**Volumes per atom of crystals of space group Immm**

For 15 crystals of space group Immm we computed the volumes per atom with PBE in VASP 6.6.1, and the results are collected in the table. Unlike the other columns, the mean atomic mass needs no calculation. It follows from the formula.

| crystal | volume per atom (Å³) | mean atomic mass (u) |
|---|---|---|
| Pt2Mo | 15.38 | 162 |
| Nd3Si2I | 34.82 | 103 |
| Ta2NbN3 | 10.81 | 83 |
| Ge | 19.34 | 73 |
| Zr2S | 19.92 | 72 |
| Zn2SnN2 | 14.59 | 55 |
| NaOs2H6 | 7.63 | 45 |
| Be2Cd | 13.09 | 43 |
| Ti3C | 14.64 | 39 |
| ZnC | 10.63 | 39 |
| FeO | 10.00 | 36 |
| Si5Ge | 15.79 | 36 |
| ScAl3 | 26.71 | 31 |
| Mg | 23.13 | 24 |
| NaB5 | 8.61 | 13 |

Sorted from the largest volume per atom to the smallest volume per atom, the list starts with Nd3Si2I at 34.82 Å³ and ends with NaOs2H6 at 7.63 Å³. Taken side by side, the volume per atom and the mean atomic mass of these crystals scatter without a clear pattern.